**Computed minimum direct gap and effective hole mass for a set of crystals that contain germanium**

For 8 crystals that contain germanium, the minimum direct gap and effective hole mass listed here were calculated with LDA, using SIESTA. Structural relaxation preceded these calculations and was done with PBEsol. Only the mean atomic mass was not calculated, since it follows directly from the formula.

```
crystal	minimum direct gap (eV)	hole mass (mₑ)	mean atomic mass (u)
Si3Ge3N8 (Pm)	3.47	1.2	30
Hf2SiGeO8 (P-4m2)	2.98	3.4	49
SiGeO4 (P2_1/c)	2.79	1.3	27
Ti2GePbO6 (P4/mmm)	1.81	0.4	47
Hf3Ge3N8 (P-6)	1.52	1.2	62
Ti2Pt2SiGe (R3m)	1.19	0.7	98
Si3Ge2 (R3m)	0.83	0.1	46
Si3Ge (Cm)	0.61	0.2	39
```

Between Si3Ge2 and Hf2SiGeO8 lies the full spread in effective hole mass, from 0.1 mₑ to 3.4 mₑ. A larger minimum direct gap is, for the most part, accompanied by a larger effective hole mass.

One exception is Si3Ge3N8: its minimum direct gap is larger than that of SiGeO4 (3.47 eV against 2.79 eV), yet its effective hole mass, 1.2 mₑ, is smaller than that of SiGeO4, 1.3 mₑ. For the 3 crystals that contain oxygen, the effective hole mass averages 1.7 mₑ, whereas the other crystals average 0.7 mₑ.